The data set covers 6 hafnium interstitials in crystals that contain oxygen. For each of them the defect formation energy and maximum shift of a host atom were calculated in SevenNet with SevenNet-l3i5, and the results are listed in the table.

```
crystal	crystal structure	defect	defect formation energy (eV)	max. shift of a host atom (Å)
ZrHf3O8	Amm2	Hf interstitial, cell of 25 atoms	4.903	0.2
HfO2	P2_1/c	Hf interstitial, cell of 25 atoms	16.491	0.4
ZrHf2TiO8	Pm	Hf interstitial, cell of 25 atoms	1.691	1.7
ZrHfO4	Pc	Hf interstitial, cell of 25 atoms	4.520	0.4
HfTiO4	Pmc2_1	Hf interstitial, cell of 25 atoms	0.672	1.0
BaHfSO2	P4mm	Hf interstitial, cell of 31 atoms	3.469	0.4
```

Of all entries, the Hf interstitial in ZrHf2TiO8 has the largest maximum shift of a host atom, at 1.7 Å, while the Hf interstitial in ZrHf3O8 has the smallest maximum shift of a host atom, at 0.2 Å. As a rule, though not without exceptions, the crystals whose defect formation energy is higher are those whose maximum shift of a host atom is smaller. One departure from this trend is the Hf interstitial in HfO2: its defect formation energy of 16.491 eV is higher than that of the Hf interstitial in ZrHf3O8 (4.903 eV), yet its maximum shift of a host atom, 0.4 Å, is larger than the 0.2 Å of the Hf interstitial in ZrHf3O8.

All defects are neutral, and their energies refer to atoms exchanged with the pure elements.